**Table of distance to the site's neighbours and maximum gap near the Fermi level for point defects in crystals that contain nitrogen**

This table summarises the distance to the site's neighbours and maximum gap near the Fermi level of 17 point defects in crystals that contain nitrogen. Each value comes from a PBEsol calculation run in the unnamed plane-wave code.

| crystal | crystal structure | defect | mean distance to neighbours (Å) | max. gap near the Fermi level (eV) |
|---|---|---|---|---|
| YN | rock salt | 6.25% Sr | 2.5453 | 0.206 |
| Sc4AlN5 | Immm | 10% O | 2.2433 | 0.374 |
| Sc4InN5 | C2/m | C-doped, cell of 30 atoms | 2.2717 | 0.416 |
| Sc6InN7 | C2/m | S-doped, cell of 28 atoms | 2.4488 | 0.436 |
| GaN | wurtzite | 12.5% Cl | 2.4688 | 0.754 |
| Ag3SeNO3 | R3c | I-doped, cell of 32 atoms | 1.9461 | 0.757 |
| Hf3N4 | I-43d | Ba-doped, cell of 28 atoms | 2.6026 | 0.959 |
| Mg3N2 | P6_3/mmc | O-doped, cell of 70 atoms | 2.2870 | 1.118 |
| ScInN2 | P3m1 | 16.7% Ti | 1.9299 | 1.497 |
| ScAl2N3 | P6_3mc | 16.7% C | 2.0917 | 1.547 |
| ScAlInN3 | P-3m1 | Hf-doped, cell of 48 atoms | 2.2020 | 1.563 |
| AgCSN | C2/c | Sb-doped, cell of 32 atoms | 2.1045 | 1.727 |
| LiGe2N3 | Cmc2_1 | Sb-doped, cell of 36 atoms | 2.0875 | 1.928 |
| SiGe5N8 | Pm | In-doped, cell of 28 atoms | 2.0376 | 2.187 |
| Mg2PN3 | Cmc2_1 | Se-doped, cell of 36 atoms | 2.2311 | 2.422 |
| Si3N4 | I-43d | 8.33% Al | 1.8593 | 3.859 |
| AlBN2 | Pmc2_1 | Zn-doped, cell of 64 atoms | 1.9598 | 3.921 |

On the whole, the distance to the site's neighbours tends to fall as the maximum gap near the Fermi level rises. For Se-doped Mg2PN3 and I-doped Ag3SeNO3 the pattern is reversed: Se-doped Mg2PN3 has the larger maximum gap near the Fermi level (2.422 eV vs 0.757 eV) but the larger distance to the site's neighbours (2.2311 Å vs 1.9461 Å).